# Table of maximum atomic spin moments for crystals that contain copper

For 11 crystals that contain copper, the table gives the maximum atomic spin moments. The values come from calculations with SCAN, carried out in VASP. The calculations start from structures relaxed with another method, PBE. The formula alone fixes the mean atomic mass listed in the table.

```
crystal             max. spin moment of an atom (μB)  mean atomic mass (u)
BaCuB2O5 (C2)                                   0.69                 33.61
CoNiCu2 (P4mm)                                  1.97                 61.18
NiCu (R-3m)                                     0.70                 61.12
Mn2FeCuSb2 (R3m)                                4.00                 78.80
TiCu4W (F-43m)                                  1.08                 80.98
CoCu2Pt (P4mm)                                  2.04                 95.28
MnCoCu3Pd3 (P-4m2)                              4.18                 77.97
CoNi2Cu3 (Pmmm)                                 1.99                 61.16
Ni2CuIr (Pmmm)                                  0.42                 93.29
CaCu3Os4O12 (Im-3)                              1.32                 59.18
K2FeCuF6 (P4/mmm)                               4.03                 31.16
```

Within this set, knowing the mean atomic mass of a crystal says little about its maximum atomic spin moment. The maximum atomic spin moment is largest for MnCoCu3Pd3 (4.18 μB). It is smallest for Ni2CuIr (0.42 μB).